The following table collects formation energy, lattice parameter c and density for 14 crystals of space group R3m that contain chlorine. These are calculated values, obtained with PBE+D3(BJ) using GPAW. These results do not establish that each crystal can be made. A few of them exist only as entries on paper.

```json
[
  {"crystal": "Mg2PCl", "formation energy (eV/atom)": -0.870, "c (Å)": 18.962, "density (g/cm³)": 1.962},
  {"crystal": "CaMgPCl", "formation energy (eV/atom)": -1.470, "c (Å)": 19.270, "density (g/cm³)": 2.413},
  {"crystal": "MgCuPCl", "formation energy (eV/atom)": -0.683, "c (Å)": 19.599, "density (g/cm³)": 3.400},
  {"crystal": "MnZnPCl", "formation energy (eV/atom)": -0.325, "c (Å)": 19.528, "density (g/cm³)": 3.494},
  {"crystal": "LiInPCl", "formation energy (eV/atom)": -0.809, "c (Å)": 18.938, "density (g/cm³)": 3.521},
  {"crystal": "AlInPCl", "formation energy (eV/atom)": -0.559, "c (Å)": 23.939, "density (g/cm³)": 3.808},
  {"crystal": "AlAgNCl", "formation energy (eV/atom)": 0.198, "c (Å)": 18.543, "density (g/cm³)": 3.947},
  {"crystal": "ScCuAsCl", "formation energy (eV/atom)": -0.678, "c (Å)": 20.772, "density (g/cm³)": 4.110},
  {"crystal": "ZrCl2", "formation energy (eV/atom)": -1.842, "c (Å)": 19.152, "density (g/cm³)": 4.293},
  {"crystal": "ZnCdAsCl", "formation energy (eV/atom)": -0.276, "c (Å)": 19.408, "density (g/cm³)": 4.447},
  {"crystal": "NiBrCl", "formation energy (eV/atom)": -0.653, "c (Å)": 17.590, "density (g/cm³)": 4.515},
  {"crystal": "Cd2AsCl", "formation energy (eV/atom)": -0.337, "c (Å)": 20.371, "density (g/cm³)": 4.799},
  {"crystal": "NiICl", "formation energy (eV/atom)": -0.523, "c (Å)": 18.037, "density (g/cm³)": 5.115},
  {"crystal": "AlAuPCl", "formation energy (eV/atom)": -0.288, "c (Å)": 19.826, "density (g/cm³)": 6.255}
]
```

The lattice parameter c ranges from 17.590 Å for NiBrCl to 23.939 Å for AlInPCl. If we compare the formation energy with the lattice parameter c, no clear pattern appears in this set of crystals. On average, the lattice parameter c is 20.769 Å for the 3 crystals that contain aluminium and 19.239 Å for the rest.